The lattice parameter b, lattice parameter a and minimum direct gap given here for 6 crystals of space group Pmmm that contain bromine are computed values. They come from PBE calculations carried out with VASP 6.6.1.

```
crystal        b (Å)  a (Å)  minimum direct gap (eV)
Cs2Sn2I3Br3   6.1467   5.89                     0.42
Cs2Sn2Br3Cl3  5.9012   5.77                     0.64
Rb2SrSnIBr5   6.2407   5.91                     1.41
Cs2Pb2I3Br3   6.2436   5.99                     1.45
CsGeI2Br      5.5316   4.48                     1.88
CsPbIBr2      5.9637   4.69                     2.60
```

The lattice parameter a of Cs2Pb2I3Br3 is the largest in this set, at 5.99 Å. At the other end, CsGeI2Br has a lattice parameter a of 4.48 Å. There is a tendency for lattice parameter a and lattice parameter b to move in the same direction. Crystals with a larger lattice parameter a mostly show a larger lattice parameter b. The trend does not hold for Cs2Sn2Br3Cl3 and CsPbIBr2. Cs2Sn2Br3Cl3 has a larger lattice parameter a than CsPbIBr2 (5.77 Å and 4.69 Å). Its lattice parameter b of 5.9012 Å is still smaller than the 5.9637 Å of CsPbIBr2.